Here we look at 13 crystals that contain magnesium. For each one, the table gives the net spin moment per atom and density, calculated with PBE using VASP 6.6.1.

| crystal | structure | net moment per atom (μB) | density (g/cm³) |
|---|---|---|---|
| MgVAsP | P-6m2 | 0.2 | 4.39 |
| Y4MgScFe2 | R-3m | 0.3 | 4.71 |
| MgCdCo4O6 | P3m1 | 1.0 | 5.13 |
| MgMnTe2 | P-4m2 | 0.0 | 4.25 |
| Mg5MnTe4Se2 | Cm | 0.4 | 3.73 |
| MgRuO3 | R3c | 0.4 | 5.44 |
| Mg5Cu2O7 | I4/mmm | 0.1 | 4.45 |
| MgMnTeO | Pm | 0.0 | 5.40 |
| PrMgCd2 | Heusler | 0.6 | 6.43 |
| MgCr2O4 | I4_1/amd | 0.0 | 4.33 |
| MgVSO2 | P4/mmm | 0.2 | 3.35 |
| MgMnTe2 | Pmn2_1 | 1.2 | 4.17 |
| MgFeS2O8 | C2/m | 0.3 | 3.21 |

For this set of crystals, there is no clear link between the net spin moment per atom and the density.